Calculated surface energy, ionisation energy and band gap are tabulated for 10 films that contain gallium. Calculations were done with PBEsol in SIESTA 5.4.2.

\begin{tabular}{lrrrrr}
\hline
crystal & crystal structure & film & surface energy (J/m²) & ionisation energy (eV) & band gap (eV) \\
\hline
Al3GaO6(11-20) & R-3 & 9.7 Å & 1.92 & 7.5 & 3.1 \\
GaAgO2(110) & I-42d & 3.6 Å & 0.68 & 6.2 & 1.8 \\
AlGa2P3(100) & I-4m2 & 3.9 Å & 0.77 & 5.7 & 2.0 \\
Ga3InN4(010) & Cm & 8.2 Å & 1.68 & 5.5 & 1.2 \\
Ga2Se3(010) & Cc & 17.5 Å & 0.43 & 5.3 & 1.3 \\
Al3Ga2SbAs4(11-20) & R3m & 8.2 Å & 0.70 & 5.0 & 0.9 \\
GaIn3N4(11-20) & R3m & 5.2 Å & 1.52 & 5.0 & 0.5 \\
GaInBiAs(11-20) & P3m1 & 4.3 Å & 0.37 & 4.9 & 1.5 \\
ScGaO3(10-10) & P6\_3/mmc & 11.4 Å & 0.98 & 4.7 & 1.4 \\
AlGaSbP(11-20) & P3m1 & 16.4 Å & 0.45 & 4.5 & 0.4 \\
\hline
\end{tabular}

The band gap ranges from 0.4 eV for AlGaSbP(11-20) to 3.1 eV for Al3GaO6(11-20). A higher ionisation energy mostly goes with a larger band gap here. Compare Ga3InN4(010) (ionisation energy 5.5 eV, band gap 1.2 eV) with GaInBiAs(11-20) (ionisation energy 4.9 eV, band gap 1.5 eV). Ga3InN4(010) has the higher ionisation energy, yet the smaller band gap. Averaged over the 3 crystals that contain oxygen, the band gap is 2.1 eV. Over the remaining crystals it is 1.1 eV.